Here are 18 crystals of space group Amm2, each with its volume per atom and density as calculated with PBEsol in VASP.

| crystal | volume per atom (Å³) | density (g/cm³) |
|---|---|---|
| Cd3PbTe4 | 37.10 | 5.901 |
| KYHf2Te6 | 34.99 | 5.936 |
| Mg7ZnTe2Se6 | 27.26 | 3.673 |
| GaInCd4Ag2Se8 | 26.99 | 5.697 |
| Y2AlRe2Sb | 20.48 | 9.447 |
| Sr2Pd4BiAsP2 | 19.85 | 7.921 |
| Hf3Ti3Al2Pt | 18.15 | 9.437 |
| Sc2SiGe | 18.11 | 4.370 |
| MgZn | 18.05 | 4.125 |
| ZrTiPdSi3 | 15.65 | 5.832 |
| Ta2CoCu | 14.28 | 14.084 |
| Zr2TiMoN2 | 13.77 | 7.122 |
| KYCu2O4 | 13.17 | 5.027 |
| MnFe11Pd2Pt2 | 12.48 | 10.577 |
| Co3Cu3W2 | 11.80 | 12.927 |
| KScTi2O6 | 11.72 | 3.909 |
| LuMgAgB6 | 10.17 | 6.752 |
| VMnC2 | 7.85 | 6.872 |

Sorting by density leaves the volume per atom scattered without a visible pattern. To get the density, divide the mean atomic mass by the volume per atom. In u and Å³, the factor 1.6605 converts the result to g/cm³. The mean density is 10.679 g/cm³ among the 3 crystals that contain copper and 6.505 g/cm³ among the others.